Results for point defects in crystals that contain tin: maximum gap near the Fermi level and defect formation energy

For 6 point defects in crystals that contain tin, the maximum gap near the Fermi level and defect formation energy were calculated with HSE06 in VASP. The results are given in the following table.

```
crystal     crystal structure                                      defect  max. gap near the Fermi level (eV)  defect formation energy (eV)
Si5SnN8                    Pm  Si vacancy (site 2 of 5), cell of 27 atoms                                 3.1                          7.89
SiGe4SnN8                 I-4         Si-on-Ge antisite, cell of 28 atoms                                 3.3                         -2.32
Mg2SnPbSe4               Pmm2  Se vacancy (site 1 of 4), cell of 31 atoms                                 0.7                          3.00
Si4GeSnC4                 I-4         Si-on-Sn antisite, cell of 40 atoms                                 1.7                         -1.02
CdSiSnO5                 C2/c         Si-on-Sn antisite, cell of 48 atoms                                 3.9                         -2.39
Si3Sn3N8                   C2   N vacancy (site 1 of 4), cell of 27 atoms                                 1.3                          2.13
```

A tendency is apparent: where the maximum gap near the Fermi level is larger, the defect formation energy is usually lower. One exception is the Si vacancy in Si5SnN8, compared with the N vacancy in Si3Sn3N8. Although the maximum gap near the Fermi level of the Si vacancy in Si5SnN8 is larger (3.1 eV against 1.3 eV), its defect formation energy (7.89 eV) is higher than that of the N vacancy in Si3Sn3N8 (2.13 eV).

The defects are neutral, and their energies refer to atoms exchanged with the pure elements.